Crystals that contain tungsten: density and formation energy

For 15 crystals that contain tungsten we list here the density and formation energy, which were obtained from calculations with PBEsol, carried out in VASP. The mean atomic mass in the table is not a result of the calculations but follows directly from the chemical formula.

```
crystal       structure  density (g/cm³)  mean atomic mass (u)  formation energy (eV/atom)
VW3Si4Ge4          Imm2             10.0                 83.78                      -0.254
TaW4C5            P-6m2             15.4                 97.64                      -0.240
HfW2        cubic Laves             16.9                182.06                      -0.160
Cr5W3              Cmm2             12.9                101.44                       0.130
Pt2WMo             Pmm2             18.6                167.49                      -0.322
RbW2O6            Fd-3m              6.6                 61.02                      -2.210
TaW3Si8            Immm              9.7                 79.76                      -0.460
ZrTaWC3            P3m1             12.2                 82.01                      -0.522
MgCdW2O6         Pmn2_1              9.2                 60.04                      -1.809
SrNiWPbO6         F-43m              8.6                 63.33                      -1.960
Sc3Al3WO12           R3              5.0                 31.14                      -3.072
TiWSi2               Pm              8.4                 71.97                      -0.458
TiTa4Al18W         Cmmm              6.5                 60.05                      -0.310
TaW3N4             Pmm2             16.0                 98.56                      -0.562
Ti2W5              Fmmm             15.4                144.99                      -0.036
```

- A tendency can be seen between the two properties, in that a higher formation energy usually comes with a higher mean atomic mass.
- A departure from this tendency is seen for TiTa4Al18W and TaW3N4. Of the two, TiTa4Al18W has the higher formation energy, -0.310 eV/atom compared with -0.562 eV/atom, whereas its mean atomic mass, 60.05 u, is lower than the 98.56 u of TaW3N4.
- The comparison of TaW4C5 with Pt2WMo also runs against the trend. With a formation energy of -0.240 eV/atom, TaW4C5 exceeds the -0.322 eV/atom of Pt2WMo and thus has the higher formation energy, but its mean atomic mass (97.64 u) is lower than the value of 167.49 u obtained for Pt2WMo.